Below are 8 point defects in crystals that contain niobium. For each, the distance to the site's neighbours, change in volume per atom and maximum gap near the Fermi level are given. The values come from PBEsol calculations in VASP.

```json
[
  {"crystal": "YNbO4", "crystal structure": "P2/c", "defect": "Ti-doped, cell of 24 atoms", "mean distance to neighbours (Å)": 1.880, "change in volume (%)": -0.776, "max. gap near the Fermi level (eV)": 3.4},
  {"crystal": "LiNbO3", "crystal structure": "R3c", "defect": "W-doped, cell of 40 atoms", "mean distance to neighbours (Å)": 1.940, "change in volume (%)": -0.160, "max. gap near the Fermi level (eV)": 2.7},
  {"crystal": "LaNbSi2O8", "crystal structure": "I-4m2", "defect": "In-doped, cell of 36 atoms", "mean distance to neighbours (Å)": 1.983, "change in volume (%)": 3.522, "max. gap near the Fermi level (eV)": 1.8},
  {"crystal": "TaNb3Al4O16", "crystal structure": "Immm", "defect": "Sc-doped, cell of 24 atoms", "mean distance to neighbours (Å)": 2.088, "change in volume (%)": 3.437, "max. gap near the Fermi level (eV)": 1.8},
  {"crystal": "LiNbO2", "crystal structure": "P6_3/mmc", "defect": "Ca-doped, cell of 32 atoms", "mean distance to neighbours (Å)": 2.219, "change in volume (%)": 3.659, "max. gap near the Fermi level (eV)": 1.6},
  {"crystal": "La2TaNbO8", "crystal structure": "P2", "defect": "Y-doped, cell of 24 atoms", "mean distance to neighbours (Å)": 2.400, "change in volume (%)": -2.667, "max. gap near the Fermi level (eV)": 3.5},
  {"crystal": "NbInC2", "crystal structure": "P6_3mc", "defect": "P-doped, cell of 32 atoms", "mean distance to neighbours (Å)": 2.426, "change in volume (%)": 2.404, "max. gap near the Fermi level (eV)": 0.3},
  {"crystal": "Li2NbAgS4", "crystal structure": "P-42m", "defect": "12.5% Br", "mean distance to neighbours (Å)": 2.774, "change in volume (%)": 1.998, "max. gap near the Fermi level (eV)": 1.7}
]
```

As a rule, the change in volume per atom is smaller where the maximum gap near the Fermi level is larger. The rule is not strict. Compare In-doped LaNbSi2O8 and P-doped NbInC2. The maximum gap near the Fermi level of In-doped LaNbSi2O8 is larger: 1.8 eV against 0.3 eV. But its change in volume per atom is larger: 3.522 % against 2.404 %. Ca-doped LiNbO2 has the largest change in volume per atom in the table, 3.659 %. Y-doped La2TaNbO8 has the smallest change in volume per atom, -2.667 %.